The maximum shift of a host atom and defect formation energy of arsenic vacancies

The table lists the maximum shift of a host atom and defect formation energy of 19 arsenic vacancies, calculated with PET-OMAD-S in UPET 0.3.1.

| crystal | crystal structure | defect | max. shift of a host atom (Å) | defect formation energy (eV) |
|---|---|---|---|---|
| Y8SbAs3Te4 | R-3m | As vacancy, cell of 31 atoms | 0.046 | 4.18 |
| TaAs | WC type | As vacancy, cell of 35 atoms | 0.095 | 3.96 |
| AlGa2As3 | Imm2 | As vacancy (next to 1 Al and 3 Ga), cell of 29 atoms | 0.486 | 3.07 |
| AlGa4As5 | I-4 | As vacancy (next to 4 Ga), cell of 29 atoms | 0.279 | 3.02 |
| Ga5SbAs4 | Cm | As vacancy (site 2 of 4), cell of 29 atoms | 0.671 | 2.92 |
| Ga3Sb2As | Imm2 | As vacancy, cell of 29 atoms | 0.553 | 2.70 |
| Al2In2As3P | Fmm2 | As vacancy (site 2 of 2), cell of 39 atoms | 0.552 | 2.68 |
| ZrZn4As2P2 | P4/mmm | As vacancy (4-fold site), cell of 35 atoms | 0.609 | 2.65 |
| NbSiAs | P4/nmm | As vacancy, cell of 23 atoms | 0.048 | 2.30 |
| Hf3As2S3 | P-62m | As vacancy, cell of 23 atoms | 0.390 | 2.12 |
| In3Sb2As | P3m1 | As vacancy, cell of 23 atoms | 0.974 | 2.06 |
| GaInAsP | Cm | As vacancy (next to 1 Ga and 3 In), cell of 35 atoms | 0.543 | 2.01 |
| BeSnAsP | Cc | As vacancy, cell of 31 atoms | 0.404 | 1.84 |
| BaSrPd4As4 | C2/m | As vacancy (site 1 of 2), cell of 29 atoms | 0.517 | 1.72 |
| Ba7Ga4As9 | Pmmn | As vacancy (site 5 of 5), cell of 39 atoms | 0.583 | 1.58 |
| Sn4As3 | R-3m | As vacancy (site 1 of 2), cell of 27 atoms | 0.383 | 0.85 |
| Ga2AsN | R3m | As vacancy, cell of 27 atoms | 0.487 | −0.19 |
| In2AsN | R3m | As vacancy, cell of 27 atoms | 0.472 | −0.28 |
| B4AsN3 | Pmm2 | As vacancy, cell of 31 atoms | 0.472 | −1.62 |

In the table, the largest maximum shift of a host atom belongs to the As vacancy in In3Sb2As (0.974 Å) and the smallest maximum shift of a host atom to the As vacancy in Y8SbAs3Te4 (0.046 Å). No clear relation between maximum shift of a host atom and defect formation energy emerges from the table. The As vacancy in AlGa2As3 and the As vacancy in Ga2AsN have nearly the same maximum shift of a host atom, 0.486 Å and 0.487 Å, but clearly different values of defect formation energy, 3.07 eV and −0.19 eV. Among the crystals, 4 contain indium. Their mean maximum shift of a host atom is 0.635 Å, that of the others 0.402 Å.